The table below lists the volume per atom and maximum zone-centre phonon frequency without LO shift of 13 crystals that contain phosphorus, calculated with PET-OMAD-S in UPET. Values of the mean atomic mass come from the chemical formula alone and are not outputs of the calculations.

```json
[
  {"crystal": "Ca6P3Br2Cl", "structure": "P31m", "volume per atom (Å³)": 28.665, "max. phonon at Γ, no LO shift (cm⁻¹)": 289.08, "mean atomic mass (u)": 44.1},
  {"crystal": "In5As3P2", "structure": "R3m", "volume per atom (Å³)": 27.080, "max. phonon at Γ, no LO shift (cm⁻¹)": 318.95, "mean atomic mass (u)": 86.1},
  {"crystal": "Na6BiP", "structure": "P-6m2", "volume per atom (Å³)": 26.908, "max. phonon at Γ, no LO shift (cm⁻¹)": 213.71, "mean atomic mass (u)": 47.2},
  {"crystal": "Al5As2P3", "structure": "R3m", "volume per atom (Å³)": 21.397, "max. phonon at Γ, no LO shift (cm⁻¹)": 450.18, "mean atomic mass (u)": 37.8},
  {"crystal": "AlGa4As2P3", "structure": "Cm", "volume per atom (Å³)": 21.159, "max. phonon at Γ, no LO shift (cm⁻¹)": 423.30, "mean atomic mass (u)": 54.9},
  {"crystal": "LaAg2PS4", "structure": "C2/m", "volume per atom (Å³)": 19.169, "max. phonon at Γ, no LO shift (cm⁻¹)": 283.31, "mean atomic mass (u)": 64.2},
  {"crystal": "Zr3Si3P8", "structure": "P-6", "volume per atom (Å³)": 18.700, "max. phonon at Γ, no LO shift (cm⁻¹)": 464.93, "mean atomic mass (u)": 43.3},
  {"crystal": "GaInBP3", "structure": "P3m1", "volume per atom (Å³)": 18.683, "max. phonon at Γ, no LO shift (cm⁻¹)": 705.42, "mean atomic mass (u)": 48.0},
  {"crystal": "Al2SbP2N", "structure": "I-4m2", "volume per atom (Å³)": 18.147, "max. phonon at Γ, no LO shift (cm⁻¹)": 522.65, "mean atomic mass (u)": 41.9},
  {"crystal": "Mg3Cu3P4", "structure": "P-43m", "volume per atom (Å³)": 17.427, "max. phonon at Γ, no LO shift (cm⁻¹)": 357.78, "mean atomic mass (u)": 38.7},
  {"crystal": "Nb3AsP2", "structure": "C2", "volume per atom (Å³)": 16.116, "max. phonon at Γ, no LO shift (cm⁻¹)": 379.21, "mean atomic mass (u)": 69.3},
  {"crystal": "V2PNO", "structure": "P2/m", "volume per atom (Å³)": 14.274, "max. phonon at Γ, no LO shift (cm⁻¹)": 776.02, "mean atomic mass (u)": 32.6},
  {"crystal": "Al3P3N8", "structure": "R-3m", "volume per atom (Å³)": 8.344, "max. phonon at Γ, no LO shift (cm⁻¹)": 967.70, "mean atomic mass (u)": 20.4}
]
```

The largest volume per atom belongs to Ca6P3Br2Cl (28.665 Å³), the smallest to Al3P3N8 (8.344 Å³). As a rule, though with some exceptions, the maximum zone-centre phonon frequency without LO shift is lower for crystals whose volume per atom is larger. Against this tendency, the maximum zone-centre phonon frequency without LO shift of Al5As2P3 is higher than that of Mg3Cu3P4, 450.18 cm⁻¹ as opposed to 357.78 cm⁻¹, even though Al5As2P3 has the larger volume per atom of the two (21.397 Å³ as opposed to 17.427 Å³). The 3 crystals that contain nitrogen have a mean volume per atom of 13.588 Å³, compared with 21.530 Å³ for the rest.